Computed outward shift of the neighbours and maximum shift of a host atom for a set of cobalt vacancies

Calculated values of outward shift of the neighbours and maximum shift of a host atom are given for 9 cobalt vacancies. All calculations were carried out in UPET at the PET-OMat-S level.

```
crystal     crystal structure                                                defect  mean outward shift of neighbours (Å)  max. shift of a host atom (Å)
FeCo2Si               Heusler                          Co vacancy, cell of 31 atoms                                -0.099                           0.16
Fe6Co5Ni                 Pmmm            Co vacancy (site 2 of 3), cell of 23 atoms                                -0.093                           0.09
Cr2CoNiSb2                R3m                          Co vacancy, cell of 23 atoms                                -0.060                           0.09
Mn2Co2N                  Cmmm                          Co vacancy, cell of 24 atoms                                -0.033                           0.08
FeCo2Ni                  P3m1  Co vacancy (next to 9 Co and 3 Fe), cell of 35 atoms                                -0.020                           0.05
MnCoNi6                P4/mmm                          Co vacancy, cell of 31 atoms                                -0.014                           0.02
CoSn2                  I4/mcm                          Co vacancy, cell of 23 atoms                                 0.011                           0.04
CoPd                     R-3m                          Co vacancy, cell of 31 atoms                                 0.029                           0.12
CoCO3                    R-3c                          Co vacancy, cell of 39 atoms                                 0.185                           0.24
```

Of all entries, the Co vacancy in CoCO3 has the largest outward shift of the neighbours, at 0.185 Å, and the Co vacancy in FeCo2Si the smallest, at -0.099 Å. Within this set of crystals, the outward shift of the neighbours cannot be inferred from the maximum shift of a host atom, since no clear connection between the two is present. The average outward shift of the neighbours differs between the 3 crystals that contain iron (-0.071 Å) and the rest of the table (0.020 Å).